Poisson's ratio, longitudinal speed of sound, Debye temperature and elastic constant C13 across crystals of three elements

This entry records Poisson's ratio, longitudinal speed of sound, Debye temperature and elastic constant C13 for 14 crystals of three elements. None of the values are measured: each comes from a PET-OMAD-S+D3(BJ) calculation in UPET 0.3.1.

\begin{tabular}{lrrrr}
\hline
crystal & Poisson's ratio & longitudinal speed of sound (km/s) & elastic Debye temperature (K) & C13 (GPa) \\
\hline
Si3Ge3N8 (R-3m) & 0.1928 & 9.98 & 974.79 & 88.0 \\
TiSiC2 (P6\_3mc) & 0.3224 & 8.89 & 674.43 & 129.2 \\
Ti3Si3N8 (P-6) & 0.3769 & 8.40 & 550.07 & 118.2 \\
ScGaN2 (R-3m) & 0.2911 & 7.91 & 661.10 & 110.9 \\
AlGa2N3 (I-4m2) & 0.2718 & 7.91 & 662.10 & 152.4 \\
AlGa2P3 (I-4m2) & 0.2799 & 6.28 & 426.47 & 65.8 \\
Ru4Si3Ge (R3) & 0.3015 & 6.13 & 465.14 & 133.2 \\
Mg2SeS (P-4m2) & 0.3886 & 5.06 & 253.76 & 49.9 \\
AlGa2As3 (I-4m2) & 0.2755 & 4.94 & 324.76 & 54.2 \\
In2AsP (P-4m2) & 0.3106 & 4.35 & 256.07 & 52.1 \\
InPS4 (I-4) & 0.2527 & 4.06 & 275.36 & 22.8 \\
In2SbP (P3m1) & 0.3373 & 3.82 & 206.26 & 33.0 \\
GaInSb2 (P-4m2) & 0.3004 & 3.73 & 212.26 & 40.1 \\
Ga2InSb3 (P3m1) & 0.3007 & 3.71 & 213.66 & 29.0 \\
\hline
\end{tabular}

The highest elastic constant C13 in the table belongs to AlGa2N3 (152.4 GPa), and the lowest to InPS4 (22.8 GPa). By and large, the Debye temperature rises with the elastic constant C13. Crystals whose elastic constant C13 is higher tend to have a Debye temperature that is higher. Compare Ru4Si3Ge and Si3Ge3N8. Although Ru4Si3Ge has the higher elastic constant C13 (133.2 GPa, with 88.0 GPa for Si3Ge3N8), its Debye temperature is lower, at 465.14 K against 974.79 K. The same happens with GaInSb2 and InPS4. With 40.1 GPa for GaInSb2 against 22.8 GPa for InPS4, GaInSb2 has the higher elastic constant C13, and still its Debye temperature (212.26 K) is lower than that of InPS4 (275.36 K). In the series AlGa2N3 152.4 GPa, AlGa2P3 65.8 GPa, AlGa2As3 54.2 GPa, only one element is swapped for the next one down its group, and the elastic constant C13 decreases at every step. Taking only the 5 crystals that contain indium gives a mean elastic constant C13 of 35.4 GPa. The rest of the table gives 100.2 GPa.